# Calculated lattice parameter a, elastic constant C12 and density of crystals of space group P4mm

With SevenNet-0+D3(BJ) in SevenNet 0.13.0, the lattice parameter a, elastic constant C12 and density were calculated for 9 crystals of space group P4mm, and the table collects the results.

| crystal | a (Å) | C12 (GPa) | density (g/cm³) |
|---|---|---|---|
| LaBiI2O2 | 4.07 | 31.11 | 7.0 |
| BaZrI2O2 | 3.89 | 32.95 | 5.9 |
| SrZrI2O2 | 3.85 | 33.27 | 5.7 |
| CaZrI2O2 | 3.79 | 34.93 | 5.3 |
| ZrPbI2O2 | 3.83 | 41.69 | 7.1 |
| MgPbO2 | 3.97 | 66.24 | 6.4 |
| MgSn5O6 | 3.84 | 67.06 | 5.7 |
| SrTaNO2 | 4.02 | 97.74 | 7.8 |
| BaTaNO2 | 4.09 | 108.48 | 8.6 |

In the table, the highest density belongs to BaTaNO2 (8.6 g/cm³) and the lowest density to CaZrI2O2 (5.3 g/cm³). A higher density mostly goes with a larger lattice parameter a. The tendency does not hold for ZrPbI2O2 and BaZrI2O2: the density of ZrPbI2O2 is higher (7.1 g/cm³ against 5.9 g/cm³), but its lattice parameter a, 3.83 Å, is smaller than that of BaZrI2O2, 3.89 Å. The 4 crystals that contain zirconium have a mean density of 6.0 g/cm³, the others one of 7.1 g/cm³.